**Computed lattice parameter c, Fermi velocity and formation energy, crystals of the NiAs type**

Below are calculated values of lattice parameter c, Fermi velocity and formation energy for 15 crystals of the NiAs type. All calculations used PBE in GPAW.

| crystal | c (Å) | mean Fermi velocity (×10⁵ m/s) | formation energy (eV/atom) |
|---|---|---|---|
| GaGe | 5.739 | 11.16 | 0.1624 |
| SnP | 6.860 | 10.08 | 0.0338 |
| InSn | 6.553 | 10.05 | 0.0969 |
| CuBi | 5.197 | 8.60 | 0.0851 |
| InSb | 7.394 | 8.56 | 0.0423 |
| PdGe | 5.828 | 8.27 | -0.3595 |
| InBi | 7.807 | 7.76 | 0.0785 |
| ZnTe | 6.682 | 5.05 | -0.1541 |
| TaC | 5.559 | 4.69 | -0.3086 |
| ZrGe | 6.843 | 3.96 | -0.5793 |
| TaAs | 7.077 | 3.46 | -0.4577 |
| MnAs | 5.507 | 3.41 | -0.2185 |
| TiGe | 6.459 | 3.31 | -0.4173 |
| FeTe | 5.066 | 2.77 | 0.0473 |
| TiS | 6.470 | 2.66 | -1.4374 |

- The Fermi velocity and the formation energy tend to rise together. Where the Fermi velocity is higher, the formation energy is mostly higher.
- PdGe departs from the tendency relative to FeTe: a higher Fermi velocity (8.27 ×10⁵ m/s against 2.77 ×10⁵ m/s) with a lower formation energy (-0.3595 eV/atom against 0.0473 eV/atom).
- SnP also runs against the tendency. Its Fermi velocity is higher than that of InBi (10.08 ×10⁵ m/s against 7.76 ×10⁵ m/s), yet its formation energy is lower than that of InBi (0.0338 eV/atom against 0.0785 eV/atom).
- GaGe has the highest formation energy in the table, 0.1624 eV/atom, and TiS the lowest, -1.4374 eV/atom.
- Averaged over the 3 crystals that contain indium, the formation energy is 0.0726 eV/atom. Over the remaining crystals it is -0.3003 eV/atom.